Crystals of space group Cm compared by band gap and effective hole mass

Below are 8 crystals of space group Cm. For each, band gap and effective hole mass were computed with PBE in the unnamed plane-wave code.

| crystal | band gap (eV) | hole mass (mₑ) |
|---|---|---|
| Si7Ge8Sn | 0.39 | 0.1 |
| Zn4Cd4Te7S | 0.47 | 0.2 |
| Al2GaAs3 | 1.08 | 0.2 |
| ScAlGa2In2N6 | 1.21 | 0.7 |
| Zn3Cd2PbSe6 | 1.23 | 1.3 |
| Sc3GaB2N6 | 2.37 | 1.3 |
| YAl3Ga2N6 | 2.30 | 1.4 |
| ZrHfGe2O8 | 3.40 | 3.4 |

Where the band gap is larger, the effective hole mass is mostly larger too. Sc3GaB2N6 breaks the tendency. With 2.37 eV, its band gap is larger than the 2.30 eV of YAl3Ga2N6. Its effective hole mass of 1.3 mₑ is smaller than the 1.4 mₑ of YAl3Ga2N6. The band gap ranges from 0.39 eV for Si7Ge8Sn to 3.40 eV for ZrHfGe2O8.

Not every crystal here is known to be makeable. Calculations of this kind cannot tell, and some exist only on paper.